Density and volume per atom for a set of crystals that contain nickel

The following table contains calculated values of the density and volume per atom for 11 crystals that contain nickel. The calculations were carried out in UPET with PET-OMAD-S. The mean atomic mass in the table is not a result of the calculations but follows from the formula. No statement on whether all of these crystals can be made follows from calculations of this kind, and some of them exist only on paper.

```json
[
  {"crystal": "NiSbS", "structure": "P2_13", "density (g/cm³)": 7.016, "volume per atom (Å³)": 16.77, "mean atomic mass (u)": 70.84},
  {"crystal": "Hf4Ni4Ge3Sn", "structure": "P-43m", "density (g/cm³)": 10.613, "volume per atom (Å³)": 16.76, "mean atomic mass (u)": 107.11},
  {"crystal": "ZrNbNi2", "structure": "Pm", "density (g/cm³)": 8.284, "volume per atom (Å³)": 15.11, "mean atomic mass (u)": 75.38},
  {"crystal": "LaMgNi4", "structure": "F-43m", "density (g/cm³)": 7.606, "volume per atom (Å³)": 14.48, "mean atomic mass (u)": 66.33},
  {"crystal": "Ni2Pt3", "structure": "P-3m1", "density (g/cm³)": 16.420, "volume per atom (Å³)": 14.21, "mean atomic mass (u)": 140.53},
  {"crystal": "NiCu8Ag6Pt", "structure": "Pm", "density (g/cm³)": 10.728, "volume per atom (Å³)": 13.63, "mean atomic mass (u)": 88.09},
  {"crystal": "Ni3Sn", "structure": "P6_3/mmc", "density (g/cm³)": 9.851, "volume per atom (Å³)": 12.42, "mean atomic mass (u)": 73.70},
  {"crystal": "CoNi3Si4", "structure": "R3", "density (g/cm³)": 6.577, "volume per atom (Å³)": 10.96, "mean atomic mass (u)": 43.42},
  {"crystal": "YNi2B2C", "structure": "I4/mmm", "density (g/cm³)": 6.291, "volume per atom (Å³)": 10.56, "mean atomic mass (u)": 39.99},
  {"crystal": "MnFeNi", "structure": "P3m1", "density (g/cm³)": 9.238, "volume per atom (Å³)": 10.15, "mean atomic mass (u)": 56.49},
  {"crystal": "CoNiB2", "structure": "C2/m", "density (g/cm³)": 7.506, "volume per atom (Å³)": 7.70, "mean atomic mass (u)": 34.81}
]
```

As a rule, the crystals with the higher density are also those with the higher mean atomic mass. An exception is found in MnFeNi and NiSbS: MnFeNi has the higher density of the two (9.238 g/cm³ against 7.016 g/cm³), yet its mean atomic mass is lower than that of NiSbS (56.49 u against 70.84 u). Despite its heavier atoms, NiSbS is less dense than MnFeNi. Each atom of NiSbS occupies more room (16.77 Å³ against 10.15 Å³), and because density equals mean atomic mass over volume per atom, this accounts for the difference. In this set, the density is highest for Ni2Pt3 and lowest for YNi2B2C, with values of 16.420 g/cm³ and 6.291 g/cm³.